I calculated the shear modulus, Poisson's ratio and Debye temperature of 13 crystals of space group Cm that contain nitrogen with PET-OMAD-S+D3(BJ) in UPET, and the results are in the table below.

| crystal | shear modulus (GPa) | Poisson's ratio | elastic Debye temperature (K) |
|---|---|---|---|
| YSc4InN6 | 136.5 | 0.21 | 719.72 |
| Al3GaB2N6 | 141.0 | 0.25 | 947.78 |
| Sc2AlInN4 | 135.7 | 0.23 | 735.97 |
| YSc2Al2N5 | 141.4 | 0.22 | 817.26 |
| AlInBN3 | 94.3 | 0.31 | 645.44 |
| YAl4GaN6 | 67.4 | 0.33 | 591.01 |
| ScAl4GaIn2N8 | 74.6 | 0.31 | 569.11 |
| Sc3Al3In2N8 | 103.8 | 0.26 | 655.01 |
| AlB5P3N3 | 65.0 | 0.26 | 735.20 |
| ScAlIn2N4 | 54.8 | 0.34 | 443.47 |
| YSc5GaN7 | 138.7 | 0.21 | 766.59 |
| GaInBN3 | 62.2 | 0.36 | 480.45 |
| Sc2Al3GaN6 | 175.5 | 0.19 | 941.87 |

The lowest Poisson's ratio belongs to Sc2Al3GaN6, at 0.19. The highest belongs to GaInBN3, at 0.36. There is a general tendency for the Poisson's ratio to fall as the shear modulus rises, though not in every case. This does not hold for Al3GaB2N6 and YSc4InN6. Although Al3GaB2N6 has a higher shear modulus, 141.0 GPa against 136.5 GPa, its Poisson's ratio of 0.25 is higher than the 0.21 of YSc4InN6. A further case is AlInBN3 compared with AlB5P3N3. Their shear modulus values are 94.3 GPa and 65.0 GPa, so the higher shear modulus belongs to AlInBN3, while their Poisson's ratio values are 0.31 and 0.26, which means the Poisson's ratio of AlInBN3 is higher. On average, the Poisson's ratio is 0.25 for the 8 crystals that contain scandium and 0.30 for the remaining ones.